Results for crystals of space group Pm-3m: density and volume per atom

Calculated density and volume per atom are given for 12 crystals of space group Pm-3m. The calculations used HSE06 and were run in the unnamed code. Mean atomic masses in the table are derived from the formulae, not from the calculations.

| crystal | mean atomic mass (u) | density (g/cm³) | volume per atom (Å³) |
|---|---|---|---|
| ZrNb3N4 | 53.25 | 8.167 | 10.83 |
| Zr3NbN4 | 52.83 | 7.616 | 11.52 |
| SrCd3O4 | 61.11 | 7.250 | 14.00 |
| NiPd3Si8 | 50.22 | 5.497 | 15.17 |
| Sr3NiO4 | 48.19 | 5.207 | 15.37 |
| Sr3MgO4 | 43.90 | 4.676 | 15.59 |
| Ca3SiO | 32.86 | 2.624 | 20.80 |
| Ca3GaO | 41.19 | 3.098 | 22.08 |
| AlIn3Se4 | 85.92 | 5.962 | 23.93 |
| Y4O | 74.32 | 5.029 | 24.54 |
| Sr3GaO | 69.72 | 4.264 | 27.15 |
| Ba3GaO | 99.54 | 5.134 | 32.19 |

There is a tendency for the volume per atom to be smaller in crystals whose density is higher, with some exceptions. Ba3GaO and Ca3SiO do not follow this tendency. Ba3GaO has the higher density (5.134 g/cm³ against 2.624 g/cm³), but its volume per atom (32.19 Å³) is larger than that of Ca3SiO (20.80 Å³). Density is mean atomic mass over volume per atom. For Ba3GaO the volume per atom is larger than for Ca3SiO, but the mean atomic mass is higher, 99.54 u against 32.86 u, and this makes Ba3GaO the denser crystal.